# Electron affinity and ionisation energy of films with (11-20) faces that contain carbon

For 7 films with (11-20) faces that contain carbon, the electron affinity and ionisation energy were calculated with PBE+D3(BJ). The program used was CP2K 2026.2. The table below shows the results. The crystal structures were relaxed beforehand with a different method, PBE.

```
crystal,crystal structure,film,electron affinity (eV),ionisation energy (eV)
SnC(11-20),wurtzite,"3.6 Å, H-capped",1.6,5.44
K2Ge2CS(11-20),P3m1,3.5 Å,2.6,2.62
Al2Ga2C3(11-20),R-3m,6.7 Å,3.6,4.78
In2TeC(11-20),R3m,6.0 Å,4.4,4.63
Si2GeC(11-20),P3m1,8.7 Å,4.4,4.45
Ge3C(11-20),P-6m2,9.1 Å,4.4,4.46
Si3C(11-20),P3m1,6.8 Å,4.6,4.85
```

The electron affinity does not follow the ionisation energy in any clear way for these crystals.